# Table of density and volume per atom for crystals of four elements

The density and volume per atom given here for 7 crystals of four elements are results of PET-OMat-S calculations carried out with UPET. Mean atomic masses are taken from the chemical formula and are not results of the calculations.

```
crystal	structure	density (g/cm³)	mean atomic mass (u)	volume per atom (Å³)
MnFeCo5Ni	P4/mmm	8.80	58	10.9
Ta3Cr3W2N4	P4mm	13.55	94	11.5
HfV2SiC2	P3m1	7.62	55	12.1
CsYTi2O6	P4/mmm	5.51	41	12.5
Ti6AlInC2	Pmma	5.04	45	14.9
TaNb3As2P2	C2	8.22	84	17.0
Cs3BiSbCl9	P3m1	3.39	75	36.7
```

The volume per atom mostly decreases as the density increases. An exception is TaNb3As2P2: its density is higher than that of CsYTi2O6 (8.22 g/cm³ against 5.51 g/cm³), yet its volume per atom is larger (17.0 Å³ against 12.5 Å³). The higher density of TaNb3As2P2 despite its larger volume per atom follows from the mean atomic mass, which is 84 u for TaNb3As2P2 and only 41 u for CsYTi2O6. The heavier atoms more than make up for the extra volume.